### Sheets that contain tin: ionisation energy, minimum direct gap and electron affinity

The data set contains 14 sheets that contain tin. For each, the ionisation energy, minimum direct gap and electron affinity were calculated with PBE0@PBE, using GPAW 26.7.0. Before the present calculations, each structure was relaxed with PBE+D3(BJ).

| crystal | form | ionisation energy (eV) | minimum direct gap (eV) | electron affinity (eV) |
|---|---|---|---|---|
| SnPbO2 | 2 layers | 4.237 | 3.05 | 1.746 |
| HfSn2Se6 | 2 layers | 6.653 | 2.18 | 5.082 |
| Na2SnH6O6 | single layer | 7.784 | 6.41 | 1.397 |
| BaSnF4 | 2 layers | 6.664 | 5.07 | 1.591 |
| Mg2SnBr6 | 2 layers | 7.093 | 4.52 | 2.863 |
| GeSnS4 | 3 layers | 7.380 | 2.52 | 5.075 |
| SnO | 2 layers | 6.138 | 3.83 | 2.644 |
| PtSnSe2S2 | 2 layers | 6.482 | 2.39 | 4.289 |
| Sn3Se2S4 | single layer | 7.026 | 2.39 | 4.665 |
| SnSe2 | 5 layers | 6.642 | 2.13 | 4.856 |
| Sn2SeS3 | 3 layers | 7.294 | 2.65 | 4.706 |
| SnS2 | 5 layers | 7.558 | 3.16 | 4.666 |
| PtSnS4 | single layer | 7.082 | 3.23 | 4.334 |
| Hf2SnSe3S3 | single layer | 6.749 | 2.39 | 4.836 |

The minimum direct gap ranges from 2.13 eV for SnSe2 to 6.41 eV for Na2SnH6O6. The minimum direct gap and the electron affinity broadly move in opposite directions: where the minimum direct gap is larger, the electron affinity is usually smaller. The tendency does not hold for Sn2SeS3 and PtSnSe2S2. Although the minimum direct gap of Sn2SeS3 is larger (2.65 eV compared with 2.39 eV), its electron affinity, 4.706 eV, is larger than that of PtSnSe2S2, 4.289 eV. Averaged over the 6 crystals that contain selenium, the minimum direct gap is 2.35 eV, while the remaining crystals average 3.97 eV.